Calculated density of states near the Fermi level and work function for films that contain titanium

In this example, Quantum ESPRESSO and PBE were used to calculate the density of states near the Fermi level and work function for 9 films that contain titanium, and the results are collected in the table below. Before these calculations, the crystal structures had been relaxed with PBEsol.

| crystal | crystal structure | film | DOS within 0.2 eV of the Fermi level (states/eV per atom) | work function (eV) |
|---|---|---|---|---|
| HfTiN2(110) | P4/mmm | 8.8 Å | 0.52 | 2.303 |
| TiN(001) | rock salt | 10.5 Å | 0.42 | 2.860 |
| HfTiCN(110) | P4/mmm | 6.7 Å | 0.27 | 3.043 |
| Hf2TiC3(001) | Immm | 19.1 Å | 0.24 | 3.412 |
| TiSiGe(001) | C2/c | 8.6 Å | 0.85 | 3.857 |
| ZrTiSi2(100) | Pmn2_1 | 5.6 Å | 0.54 | 3.869 |
| TiAlCoCu(110) | P4mm | 9.9 Å | 0.77 | 4.260 |
| TiTaCo2Si2(100) | Pmn2_1 | 7.3 Å | 1.07 | 4.543 |
| TiSi2(010) | Fddd | 6.1 Å | 0.62 | 4.677 |

One trend stands out: when the work function is larger, the density of states near the Fermi level is in most cases higher too. Looking closely, Hf2TiC3(001) and HfTiN2(110) do not fit the pattern. The work function is 3.412 eV for Hf2TiC3(001) and 2.303 eV for HfTiN2(110), while the density of states near the Fermi level is 0.24 states/eV per atom for Hf2TiC3(001) and 0.52 states/eV per atom for HfTiN2(110), so the density of states near the Fermi level of Hf2TiC3(001) is lower. Another counterexample comes from TiSi2(010) and TiSiGe(001). If you look at the work function, TiSi2(010) has the larger value (4.677 eV against 3.857 eV). Now look at the density of states near the Fermi level. Here TiSi2(010) has 0.62 states/eV per atom and TiSiGe(001) has 0.85 states/eV per atom, so the density of states near the Fermi level of TiSi2(010) is lower than that of TiSiGe(001). Looking down the column, TiSi2(010) has the largest work function in the table (4.677 eV), while HfTiN2(110) has the smallest (2.303 eV).